The table lists density and volume per atom for 13 crystals of space group I4/mmm, calculated with MACE-MPA-0 in MACE. Unlike the other columns, the mean atomic mass is taken from the formula.

| crystal | density (g/cm³) | mean atomic mass (u) | volume per atom (Å³) |
|---|---|---|---|
| LaC2 | 5.3 | 54 | 17.16 |
| Co2Pd3Si10 | 5.3 | 48 | 14.95 |
| Al3InN4 | 5.4 | 31 | 9.75 |
| BaNi2Ge2 | 6.4 | 80 | 20.82 |
| Cd2SiO4 | 6.9 | 45 | 10.85 |
| Al3Au | 6.9 | 69 | 16.65 |
| Gd2SbO2 | 7.6 | 94 | 20.41 |
| FeCo4 | 8.6 | 58 | 11.21 |
| HfNb3N4 | 9.5 | 64 | 11.21 |
| RuMo2 | 10.7 | 98 | 15.18 |
| InAu3Sb2 | 10.9 | 158 | 24.00 |
| LuPt2Si2 | 12.3 | 124 | 16.75 |
| ZnIr2B2 | 13.9 | 94 | 11.29 |

Mean atomic mass and density tend to rise together. The trend does not hold for BaNi2Ge2 and FeCo4. BaNi2Ge2 has the higher mean atomic mass, 80 u against 58 u, but its density is lower, 6.4 g/cm³ against 8.6 g/cm³. Although its atoms are heavier, BaNi2Ge2 is the less dense of the two. Its volume per atom, 20.82 Å³ against 11.21 Å³ for FeCo4, accounts for this. Likewise, LaC2 has a higher mean atomic mass than Cd2SiO4 (54 u against 45 u), and its density (5.3 g/cm³) is nonetheless lower than that of Cd2SiO4 (6.9 g/cm³). More room per atom makes LaC2 less dense than Cd2SiO4, although its atoms are heavier. The volumes per atom are 17.16 Å³ and 10.85 Å³.